### Computed effective hole mass, effective electron mass and band gap for a set of crystals that contain selenium

Listed below are the effective hole mass, effective electron mass and band gap of 15 crystals that contain selenium, as obtained from calculations at the GLLB-SC level with GPAW. The calculations were performed on structures that had been relaxed with r2SCAN beforehand.

| crystal | hole mass (mₑ) | electron mass (mₑ) | band gap (eV) |
|---|---|---|---|
| CdPbSe2 (I4/mcm) | 0.31 | 0.272 | 0.614 |
| Cd3TeSe2 (Cmc2_1) | 0.25 | 0.086 | 0.850 |
| Zn4TeSe2S (P3m1) | 0.30 | 0.139 | 0.951 |
| Cd6Te4SeS (P3) | 0.24 | 0.097 | 1.043 |
| MgSnSe3 (R-3) | 0.71 | 0.102 | 1.088 |
| GaAgSe2 (I-42d) | 0.24 | 0.090 | 1.112 |
| Zn4Cd4Te5Se3 (Pm) | 0.23 | 0.092 | 1.196 |
| ZnCd3Te3Se (Amm2) | 0.21 | 0.088 | 1.266 |
| CdSe (zinc blende) | 0.24 | 0.093 | 1.383 |
| Mg2ZnCdSe2S2 (C2/m) | 0.51 | 0.309 | 1.581 |
| Cd3Se2S (R3) | 0.32 | 0.120 | 1.658 |
| Y2CdSe4 (spinel) | 0.45 | 0.199 | 1.672 |
| Cs2Se3 (Cmc2_1) | 3.07 | 0.578 | 1.920 |
| Zn3SeS2 (I-4m2) | 0.38 | 0.171 | 3.042 |
| MgCd2SeS2 (Imm2) | 0.49 | 0.208 | 3.054 |

On the whole, a larger effective electron mass is accompanied by a larger effective hole mass. One departure from the trend concerns CdPbSe2 and MgSnSe3. With 0.272 mₑ against 0.102 mₑ, CdPbSe2 has the larger effective electron mass, but its effective hole mass (0.31 mₑ) is smaller than that of MgSnSe3 (0.71 mₑ).